**Shear modulus, volume per atom and maximum zone-centre phonon frequency without LO shift across crystals of three elements**

Below are calculated values of the shear modulus, volume per atom and maximum zone-centre phonon frequency without LO shift for 8 crystals of three elements. The method throughout was PET-OMat-S, run in UPET 0.3.1.

| crystal | structure | shear modulus (GPa) | volume per atom (Å³) | max. phonon at Γ, no LO shift (cm⁻¹) |
|---|---|---|---|---|
| TaBiSe4 | Cm | 7.5 | 29.79 | 221 |
| Sb4Te5Se | Cm | 8.0 | 34.44 | 167 |
| Ce2Br3Cl3 | Pm | 13.7 | 29.22 | 201 |
| CdCuO2 | P-4m2 | 30.1 | 12.40 | 517 |
| Co2RuSi6 | Immm | 39.4 | 13.77 | 358 |
| Zr3HfCu2 | P2/m | 43.9 | 19.24 | 203 |
| TaPt2Mo5 | P-4m2 | 75.4 | 15.98 | 268 |
| Ta5Nb5Ge6 | Cm | 109.1 | 16.94 | 315 |

- Maximum zone-centre phonon frequency without LO shift runs from 167 cm⁻¹ for Sb4Te5Se up to 517 cm⁻¹ for CdCuO2.
- On the whole, crystals with a larger volume per atom have a lower maximum zone-centre phonon frequency without LO shift. The tendency is not without exceptions.
- TaBiSe4 goes against this: its volume per atom is larger than that of Ce2Br3Cl3 (29.79 Å³ against 29.22 Å³), yet its maximum zone-centre phonon frequency without LO shift is higher (221 cm⁻¹ against 201 cm⁻¹).